### Computed volume per atom, density and formation energy for crystals of space group Cm that contain tungsten

For 8 crystals of space group Cm that contain tungsten, the table gives the volume per atom, density and formation energy as obtained from PBEsol calculations carried out with GPAW. The mean atomic mass is simply obtained from the formula, whereas the other values come from the calculations.

\begin{tabular}{lrrrr}
\hline
crystal & mean atomic mass (u) & volume per atom (Å³) & density (g/cm³) & formation energy (eV/atom) \\
\hline
TaWMo2As6 & 100.62 & 17.267 & 9.7 & -0.296 \\
HfW3Si5 & 96.71 & 14.724 & 10.9 & -0.310 \\
Ta2W4C5N & 97.61 & 10.541 & 15.4 & -0.358 \\
Al6Pt6W & 116.63 & 15.919 & 12.2 & -0.593 \\
Ta2W4C3N3 & 97.94 & 10.380 & 15.7 & -0.602 \\
TaWCN & 97.70 & 10.509 & 15.4 & -0.703 \\
HfWN & 125.45 & 13.281 & 15.7 & -0.896 \\
WMo2TeO12 & 43.46 & 13.728 & 5.3 & -1.738 \\
\hline
\end{tabular}

On the whole, the volume per atom is smaller where the density is higher. Al6Pt6W and WMo2TeO12 show that the rule can fail. The density is higher for Al6Pt6W (12.2 g/cm³) than for WMo2TeO12 (5.3 g/cm³), whereas the volume per atom is larger for Al6Pt6W (15.919 Å³) than for WMo2TeO12 (13.728 Å³). We find Al6Pt6W to be denser than WMo2TeO12 even though each of its atoms occupies more room. Its atoms are heavier on average (116.63 u against 43.46 u), and since density is the mean atomic mass over the volume per atom, this is enough to explain the result. The largest volume per atom in the table belongs to TaWMo2As6 (17.267 Å³), the smallest to Ta2W4C3N3 (10.380 Å³). With 15.4 g/cm³ and 15.7 g/cm³, TaWCN and HfWN are close in density, yet their volume per atom is 10.509 Å³ and 13.281 Å³ respectively.